# Table of work function and maximum atomic spin moment for films that contain cerium

Listed in this table are 14 films that contain cerium, together with their work function and maximum atomic spin moment. All values were calculated with PBE using GPAW 26.7.0.

```
crystal          crystal structure                    film  work function (eV)  max. spin moment of an atom (μB)
CeFeNiSi(001)                 Cmcm                   8.0 Å                3.82                              1.18
Ce2TeO2(101)                I4/mmm                   3.9 Å                1.84                              0.89
CeAl2Ga2(100)               I4/mmm                   4.2 Å                4.16                              0.82
LaCeAl2Si2(010)               Imm2                   4.3 Å                3.07                              0.80
CeCuBi(110)           half-Heusler                   4.8 Å                3.62                              0.79
CeCu2SiGe(100)                I4mm                   4.1 Å                3.86                              0.74
CeY2Sn9(111)                     –   8 Å, Y at the surface                3.95                              0.73
CeCuAgGe2(100)               I-4m2                   4.2 Å                3.79                              0.70
La2CeSn9(111)                    –  8 Å, La at the surface                3.77                              0.68
CePtSi2(001)                  Cmcm                   8.5 Å                3.93                              0.56
CeB6(111)                    Pm-3m                   7.1 Å                4.14                              0.51
CeRuPO(100)                 P4/nmm                   8.0 Å                3.74                              0.48
CeAsS(100)                  P4/nmm                   5.9 Å                3.87                              0.42
CeFeSi(100)                 P4/nmm                   6.1 Å                3.18                              0.13
```

The maximum atomic spin moment ranges from 0.13 μB for CeFeSi(100) to 1.18 μB for CeFeNiSi(001). No clear relation between the maximum atomic spin moment and the work function can be discerned in this table.